Elastic constant C12, elastic constant C11 and elastic constant C13 of crystals that contain zinc

The table lists the elastic constant C12, elastic constant C11 and elastic constant C13 of 11 crystals that contain zinc, calculated with MACE-MPA-0 in MACE.

```
crystal              C12 (GPa)  C11 (GPa)  C13 (GPa)
MgZnSn2Sb4 (I-4)          36.1         51         38
Cs2Zn3SeN2 (P6/mmm)       55.4         60          2
ZnSiSb2 (R3m)             41.6         71         28
MgZn5Se6 (R3)             43.8         88         32
Zn4PbS5 (I-4m2)           24.7         93         50
ScZnInC2 (P-4m2)          81.7        135         62
Zn4CdAu2Pt (R-3m)         95.7        143         60
V3Zn8Ag (P4/mmm)          92.4        157         95
ZnAgPt2 (P4/mmm)         130.9        205        129
ZnSi2GeN4 (I-4)          125.7        263        134
ZnBe3O4 (I-42m)          140.0        276        140
```

Among these crystals, the elastic constant C11 is highest for ZnBe3O4 and lowest for MgZnSn2Sb4, at 276 GPa and 51 GPa respectively. Crystals with a higher elastic constant C11 tend to have a higher elastic constant C13 as well. The trend does not hold everywhere. Compared with MgZnSn2Sb4, ZnSiSb2 has a higher elastic constant C11 (71 GPa against 51 GPa), but its elastic constant C13 is lower (28 GPa against 38 GPa).